# Refractive index at 589 nm, extinction coefficient at 589 nm, refractive index at 193 nm and band gap of crystals of four elements

The refractive index at 589 nm, extinction coefficient at 589 nm, refractive index at 193 nm and band gap tabulated here were calculated for 10 crystals of four elements. The calculations used PBEsol and were run in VASP.

```
crystal,refractive index at 589 nm,extinction coefficient at 589 nm,refractive index at 193 nm,band gap (eV)
KNa3H4S4 (P1),1.8,0.00,2.02,3.0
Al2TeSeS (Cc),3.0,0.00,1.94,2.5
CuCSN (P6_3mc),2.6,0.00,1.88,1.9
Sr2SiGeO6 (Pmma),2.2,0.13,2.44,1.0
MgSn2SeS2 (I4/mmm),4.8,2.03,1.50,0.3
CdCu2SiTe4 (Ama2),3.7,1.00,1.40,0.2
MgAg2SnSe4 (I-4),2.4,0.90,1.91,0.2
Zr2TiMoN2 (Amm2),3.3,3.13,1.75,0.0
Ba2PdPbO4 (I4/mmm),3.6,1.76,1.86,0.0
Zr2TiNbN2 (Amm2),3.4,2.97,1.76,0.0
```

Crystals with a higher refractive index at 589 nm tend, on the whole, to have a lower refractive index at 193 nm. One departure from the trend involves Ba2PdPbO4 and Zr2TiMoN2. The refractive index at 589 nm is 3.6 for Ba2PdPbO4 and 3.3 for Zr2TiMoN2, whereas the refractive index at 193 nm is 1.86 and 1.75 respectively, so the refractive index at 193 nm of Ba2PdPbO4 is higher despite its higher refractive index at 589 nm.